## Minimum optical phonon frequency, shear modulus, density and maximum zone-centre phonon frequency without LO shift computed for a set of crystals that contain arsenic

For this entry we calculated the minimum optical phonon frequency, shear modulus, density and maximum zone-centre phonon frequency without LO shift of 14 crystals that contain arsenic, using PET-OMAD-S as implemented in UPET.

```
crystal        structure  min. optical phonon at Γ (cm⁻¹)  shear modulus (GPa)  density (g/cm³)  max. phonon at Γ, no LO shift (cm⁻¹)
Ta2Nb2AsN3            C2                              122                132.1            11.03                                   523
Nb6WAs5C2           P3m1                               53                109.8             8.95                                   544
BAs             wurtzite                              116                105.8             5.21                                   691
B3SbAsP             Imm2                              130                 95.7             5.08                                   711
ZrHf3As3C           Amm2                               68                 73.2            10.17                                   493
Ti4Sb2AsP           P2/m                               62                 49.9             6.14                                   415
Al2GaAs2N          I-4m2                               75                 45.6             4.50                                   459
Al2InAsN2           Imm2                               97                 42.6             4.94                                   646
ZnGeAs2            I-42d                               67                 36.8             5.33                                   266
AlGaSbAs      I2_12_12_1                               67                 33.0             4.75                                   344
Ga2In4As3P3           Cm                               47                 30.5             5.09                                   325
GaIn3As3N             Pm                               38                 30.1             5.84                                   473
Ga2In3Sb3As2        Imm2                               36                 23.2             5.61                                   222
Cd3AsP              Pmm2                               25                 20.3             6.10                                   236
```

Where the shear modulus is higher, the maximum zone-centre phonon frequency without LO shift is usually higher too. Take Ta2Nb2AsN3 (shear modulus 132.1 GPa, maximum zone-centre phonon frequency without LO shift 523 cm⁻¹) and B3SbAsP (shear modulus 95.7 GPa, maximum zone-centre phonon frequency without LO shift 711 cm⁻¹). The first has the higher shear modulus, but its maximum zone-centre phonon frequency without LO shift is lower, which goes against the trend. ZrHf3As3C and Al2InAsN2 are another exception: ZrHf3As3C has the higher shear modulus (73.2 GPa against 42.6 GPa), yet its maximum zone-centre phonon frequency without LO shift is lower (493 cm⁻¹ against 646 cm⁻¹). The highest maximum zone-centre phonon frequency without LO shift belongs to B3SbAsP, with 711 cm⁻¹, and the lowest maximum zone-centre phonon frequency without LO shift to Ga2In3Sb3As2, with 222 cm⁻¹.